**Mean nearest-neighbour distance, formation energy and lattice parameter c of crystals of space group P1 that contain arsenic**

Here we compare 7 crystals of space group P1 that contain arsenic. For each one the table gives the mean nearest-neighbour distance, formation energy and lattice parameter c. The values come from HSE06 calculations in VASP 6.6.1.

```
crystal        mean nearest-neighbour distance (Å)  formation energy (eV/atom)   c (Å)
Be2SiGeAs3P                                 2.2321                       -0.31  6.4871
Cd4Si3GeAs4P4                               2.3642                       -0.21  8.2360
Mg2AsP7                                     2.2736                       -0.36  7.5879
Be2SiSnSbAs3                                2.3359                       -0.19  6.8272
Be2SiGeAsP3                                 2.2035                       -0.36  6.3500
Be2SiGeAs2P2                                2.2171                       -0.34  6.4135
MgIn2SnAs4                                  2.6078                       -0.38  8.6028
```

The table shows a trend. The mean nearest-neighbour distance is usually larger in crystals whose lattice parameter c is larger. Be2SiSnSbAs3 has a lattice parameter c of 6.8272 Å and a mean nearest-neighbour distance of 2.3359 Å. Mg2AsP7 has a larger lattice parameter c, 7.5879 Å. Its mean nearest-neighbour distance, 2.2736 Å, is nonetheless smaller. This pair goes against the trend. MgIn2SnAs4 has the largest lattice parameter c in the table, at 8.6028 Å. Be2SiGeAsP3 has the smallest, at 6.3500 Å. Group the crystals. Those that contain beryllium (4 of them) average 6.5194 Å in lattice parameter c. The remaining ones average 8.1422 Å.